Calculated density and volume per atom of crystals of space group P4mm

We calculated the density and volume per atom of 6 crystals of space group P4mm with PBE+D3(BJ), using VASP 6.6.1, and collected the results in the table below. The mean atomic mass needs no calculation of this kind, since the formula fixes it.

| crystal | density (g/cm³) | volume per atom (Å³) | mean atomic mass (u) |
|---|---|---|---|
| Cu4Te3Se | 7.30 | 20.355 | 89.49 |
| WPbSe2N2 | 8.11 | 19.689 | 96.17 |
| AuSbO2 | 9.95 | 14.634 | 87.68 |
| AgBiO2 | 9.56 | 15.144 | 87.21 |
| CdSnO2 | 6.42 | 17.027 | 65.78 |
| AgPO2 | 5.82 | 12.182 | 42.71 |

On the whole, the volume per atom goes up with the mean atomic mass: where the mean atomic mass is higher, the volume per atom is mostly larger too. For AuSbO2 against CdSnO2 it works the other way: the higher mean atomic mass belongs to AuSbO2 (87.68 u against 65.78 u), but the volume per atom of AuSbO2 is smaller (14.634 Å³ against 17.027 Å³). For the volume per atom, the range runs from 12.182 Å³ for AgPO2 up to 20.355 Å³ for Cu4Te3Se.